Calculated formation energy, volume per atom and minimum optical phonon frequency of crystals that contain carbon

We calculated the formation energy, volume per atom and minimum optical phonon frequency of 15 crystals that contain carbon with LDA as implemented in VASP 6.6.1, and the table that follows reports the values obtained. The mean atomic mass is included for comparison. It follows from the formula and is not an outcome of the calculations.

\begin{tabular}{lrrrrr}
\hline
crystal & structure & mean atomic mass (u) & formation energy (eV/atom) & volume per atom (Å³) & min. optical phonon at Γ (cm⁻¹) \\
\hline
TiSiC2 & P3m1 & 24.99 & -0.0986 & 11.279 & 204.4 \\
SiC & Pnnm & 20.05 & 0.1013 & 10.678 & 193.3 \\
TaMoC2 & P-6m2 & 75.23 & -0.2384 & 10.588 & 163.8 \\
NbW2CN2 & P-6m2 & 83.44 & -0.8550 & 10.196 & 144.4 \\
Ge5C3 & P-43m & 49.90 & 0.6296 & 14.260 & 138.3 \\
GeC & R-3m & 42.32 & 0.4745 & 12.008 & 132.8 \\
HfSiC2 & R3m & 57.65 & -0.0171 & 12.737 & 125.2 \\
HfWC2 & R-3m & 96.59 & -0.5436 & 10.916 & 105.0 \\
TaSbC2 & R3m & 81.68 & 0.6789 & 18.153 & 72.7 \\
TaNb2CN2 & Immm & 67.80 & -1.1601 & 10.536 & 61.8 \\
HfSi7C8 & P3m1 & 29.45 & -0.1793 & 10.802 & -42.1 \\
ZrSi7C8 & P3m1 & 23.99 & -0.1617 & 10.841 & -51.1 \\
ScCd3C & Pm-3m & 78.84 & 0.7752 & 18.624 & -94.2 \\
Ti2Fe4SnC & P4/mmm & 56.23 & 0.0420 & 11.151 & -283.4 \\
NaZnCO3F & P-6m2 & 23.91 & -1.9460 & 10.729 & -315.9 \\
\hline
\end{tabular}

Across this table, the minimum optical phonon frequency and the volume per atom show no clear relation to each other. The minimum optical phonon frequency of TiSiC2, 204.4 cm⁻¹, is the highest in the set, whereas that of NaZnCO3F, -315.9 cm⁻¹, is the lowest. As recorded in the phonon table that follows, imaginary frequencies are written as negative values. Whenever one appears, the structure cannot be regarded as stable in its present form. These results say nothing about whether all of the crystals can be made, and some of them have so far existed only on paper.